**Work function and density of states near the Fermi level of films with (100) faces**

Calculated work function and density of states near the Fermi level for 9 films with (100) faces follow. Method: r2SCAN+rVV10, program: VASP. Geometry came from a prior PBE relaxation.

| crystal | crystal structure | film | work function (eV) | DOS within 0.2 eV of the Fermi level (states/eV per atom) |
|---|---|---|---|---|
| MnCrB8(100) | C2/m | 10.8 Å | 5.398 | 0.16 |
| IrMo(100) | Pmma | 8.9 Å | 4.948 | 0.84 |
| WGe2(100) | I4/mmm | 8.4 Å | 4.884 | 0.50 |
| CoPtGe2(100) | Pmn2_1 | 5.4 Å | 4.807 | 0.66 |
| TiAl4(100) | C2/m | 3.6 Å | 4.537 | 0.87 |
| ZrAl3(100) | – | 8 Å, Al at the surface | 4.307 | 0.62 |
| LaPd2Sb2(100) | P4/nmm | 9.4 Å | 4.278 | 0.51 |
| TiW2(100) | Fmmm | 9.5 Å | 4.198 | 1.07 |
| HfAl3(100) | I4/mmm | 4.0 Å | 4.064 | 0.49 |

MnCrB8(100) has the largest work function, 5.398 eV. HfAl3(100) has the smallest, 4.064 eV. Sorting by density of states near the Fermi level gives no recognisable pattern in work function. Mean work function: 4.303 eV for the 3 crystals that contain aluminium, 4.752 eV for the rest.